Below are 7 iodine-doped crystals. Their substitution energy, distance to the site's neighbours and change in volume per atom were computed at the MACE-MPA-0 level with MACE.

<table>
<tr><th>crystal</th><th>crystal structure</th><th>defect</th><th>substitution energy (eV)</th><th>mean distance to neighbours (Å)</th><th>change in volume (%)</th></tr>
<tr><td>Pd2Te2SeS</td><td>Pm</td><td>I-doped, cell of 24 atoms</td><td>0.3</td><td>2.82</td><td>6.3</td></tr>
<tr><td>YBi2BrO4</td><td>P4/mmm</td><td>I-doped, cell of 32 atoms</td><td>0.6</td><td>3.74</td><td>1.4</td></tr>
<tr><td>Cu2ZnSnS4</td><td>I-4</td><td>I-doped, cell of 32 atoms</td><td>0.8</td><td>2.84</td><td>3.1</td></tr>
<tr><td>Mg2ZnCdSe4</td><td>I-42m</td><td>I-doped, cell of 32 atoms</td><td>0.9</td><td>2.95</td><td>1.5</td></tr>
<tr><td>MgSe</td><td>wurtzite</td><td>I-doped, cell of 72 atoms</td><td>1.0</td><td>3.01</td><td>0.2</td></tr>
<tr><td>V5S4</td><td>I4/m</td><td>I-doped, cell of 27 atoms</td><td>2.6</td><td>2.67</td><td>2.4</td></tr>
<tr><td>Nb3Te</td><td>Pm-3n</td><td>I-doped, cell of 32 atoms</td><td>2.7</td><td>3.05</td><td>−0.3</td></tr>
</table>

The distance to the site's neighbours and the change in volume per atom are roughly opposed here. A larger distance to the site's neighbours generally comes with a smaller change in volume per atom. I-doped Pd2Te2SeS and I-doped V5S4 run against this tendency. Although I-doped Pd2Te2SeS has the larger distance to the site's neighbours (2.82 Å, compared with 2.67 Å for I-doped V5S4), its change in volume per atom of 6.3 % is larger than the 2.4 % of I-doped V5S4.

We consider neutral defects only. Each energy assumes that atoms are exchanged with the pure elements.